Calculated lattice parameter a and Drude plasma energy of crystals of space group R3m

The table below lists the lattice parameter a and Drude plasma energy of 12 crystals of space group R3m, all calculated with r2SCAN in the unnamed plane-wave code.

| crystal | a (Å) | Drude plasma energy (eV) |
|---|---|---|
| ZrAs | 3.78 | 1.710 |
| MoSiC2 | 3.11 | 3.001 |
| TiMoC | 3.04 | 3.217 |
| In2SbN | 3.96 | 3.464 |
| WSiC2 | 3.10 | 3.526 |
| Ti2AlC | 3.05 | 3.577 |
| RuWN | 2.87 | 3.914 |
| VMoC2 | 3.23 | 4.646 |
| TaMoC2 | 3.37 | 4.688 |
| Nb2GaC | 3.12 | 4.712 |
| VWCO | 3.09 | 5.113 |
| HfTaCN | 3.18 | 6.944 |

The Drude plasma energy is highest for HfTaCN, at 6.944 eV, and lowest for ZrAs, at 1.710 eV. In this set of crystals, knowing the Drude plasma energy tells us little about the lattice parameter a.